I ran LDA calculations in PySCF 2.15.1 for 6 films with (0001) faces. The table gives their density of states near the Fermi level and work function. The structures were not relaxed with the method used here. That step was done with r2SCAN.

| crystal | crystal structure | film | DOS within 0.2 eV of the Fermi level (states/eV per atom) | work function (eV) |
|---|---|---|---|---|
| BaPb3(0001) | R-3m | 22.9 Å | 0.5 | 3.367 |
| WMo2(0001) | CdI2 type | 8.2 Å | 0.8 | 4.523 |
| HfCu2P2(0001) | P-3m1 | 18.2 Å | 0.1 | 4.796 |
| Bi(0001) | R-3m | 15.5 Å | 0.1 | 4.318 |
| Al(0001) | P6_3/mmc | 11.8 Å | 0.5 | 4.402 |
| ScSn3(0001) | P6_3/mmc | 11.3 Å | 0.7 | 4.227 |

Knowing the density of states near the Fermi level of a crystal here tells you little about its work function.